The table lists the band gaps of 14 crystals of space group R3m, calculated with G0W0@PBE in VASP 6.6.1. Geometries were taken from a prior relaxation with PBE+D3(BJ). Unlike the other quantities, the mean atomic mass is obtained from the formula rather than from the calculations.

| crystal | band gap (eV) | mean atomic mass (u) |
|---|---|---|
| Sb2Te2Se | 0.2 | 116 |
| BiSbTe3 | 0.3 | 143 |
| BiSb3Te3Se3 | 0.3 | 119 |
| As2Te2S | 0.4 | 87 |
| ScAsTe2Se | 0.5 | 91 |
| Mg2AsBr | 1.0 | 51 |
| ScBiTeSe2 | 1.1 | 108 |
| MoAsF | 1.6 | 63 |
| GaInSeS | 1.6 | 74 |
| Ga4Se3S | 1.8 | 68 |
| LiInNCl | 1.8 | 43 |
| ZnSiN2 | 2.0 | 30 |
| LiYPCl | 2.8 | 41 |
| AlGaO3 | 3.9 | 29 |

AlGaO3 has the largest band gap in the table (3.9 eV), and Sb2Te2Se the smallest band gap (0.2 eV). In most cases, the mean atomic mass is lower where the band gap is larger.

The tendency does not hold for GaInSeS relative to Mg2AsBr: with 1.6 eV against 1.0 eV, GaInSeS has the larger band gap, but its mean atomic mass of 74 u is higher than that of Mg2AsBr, 51 u. Averaged over the 6 crystals that contain tellurium, the band gap is 0.5 eV. For the remaining crystals, the mean is 2.1 eV.